A table of calculated distance to the site's neighbours, density of states near the Fermi level and change in volume per atom for point defects in crystals that contain silicon

Calculations with PBEsol in GPAW gave the distance to the site's neighbours, density of states near the Fermi level and change in volume per atom for 16 point defects in crystals that contain silicon, which are tabulated below.

```
crystal,crystal structure,defect,mean distance to neighbours (Å),DOS within 0.4 eV of the Fermi level (states/eV per atom),change in volume (%)
Zr2Si,I4/mcm,"Al-doped, cell of 24 atoms",2.7999,0.63,0.96
Ta3SiGe5,C2,"Hf-doped, cell of 27 atoms",2.7953,0.31,0.91
Hf3Si2,P4/mbm,8.33% Zr,2.7597,0.67,0.21
TiSi,Cmmm,"25% Ge, +1.2% biaxial strain in the (100) plane",2.7445,0.60,1.28
PtSi,Pnma,25% Ag,2.7246,0.31,2.88
Ti2SiGe,Pmma,25% Sb,2.7151,0.75,3.61
HfTiSiGe,Pm,12.5% As,2.7067,0.36,0.02
Mo4SiGe7,Pm,14.3% Al,2.6081,0.28,0.10
Cr3Si,Pm-3n,"Co-doped, cell of 32 atoms",2.6006,0.78,-0.18
SiGe,Iba2,6.25% As,2.4957,0.22,0.71
Pt2MoSi3,Pmc2_1,25% Pd,2.4532,0.22,-0.39
Si3Ge2C,I-4m2,"P-doped, cell of 30 atoms",2.4296,0.16,3.41
CoSi2,fluorite,"Zn-doped, cell of 24 atoms",2.3775,0.42,0.98
Si2GeC,Pmn2_1,12.5% In,2.2175,0.10,5.31
Si5Ge2C3,Cm,10% Ga,2.0189,0.14,0.49
SnGeSiC,R3m,"N-doped, cell of 28 atoms",1.8318,0.13,0.37
```

In general, a higher density of states near the Fermi level went together with a larger distance to the site's neighbours, although not in every case. One deviation concerned Co-doped Cr3Si and Hf-doped Ta3SiGe5. Although Co-doped Cr3Si had the higher density of states near the Fermi level, with 0.78 states/eV per atom against 0.31 states/eV per atom, its distance to the site's neighbours (2.6006 Å) was smaller than that of Hf-doped Ta3SiGe5 (2.7953 Å). For the 4 crystals that contain carbon, the mean density of states near the Fermi level came to 0.13 states/eV per atom. For the remaining crystals it came to 0.46 states/eV per atom. The calculations placed Co-doped Cr3Si at the top of the range in density of states near the Fermi level, with 0.78 states/eV per atom, and Si2GeC with 12.5% In at the bottom, with 0.10 states/eV per atom.